Calculations with HSE06@PBE in GPAW provided the band gaps for the 7 crystals that contain sulfur in the following table. Before these calculations, all structures had been relaxed with PBEsol. Mean atomic masses were obtained from the formulas, not from the calculations.

```
crystal     structure  band gap (eV)  mean atomic mass (u)
Cd2Pb2SeS3       P3m1           1.87                101.80
HfSnS4            I-4           2.52                 70.91
Mg5HgS6          P3m1           2.40                 42.87
LiNbS3            R3c           1.52                 39.21
WSO6             P4mm           3.13                 38.99
Mg3ZnS4         P-6m2           2.67                 33.32
Na3PS4          I-43m           3.34                 28.52
```

There is a tendency for the mean atomic mass to be lower where the band gap is larger. One case against the tendency: HfSnS4, with a larger band gap than LiNbS3 (2.52 eV against 1.52 eV), has a mean atomic mass of 70.91 u, which is higher than the 39.21 u of LiNbS3. For band gap, the extremes are Na3PS4 with 3.34 eV and LiNbS3 with 1.52 eV.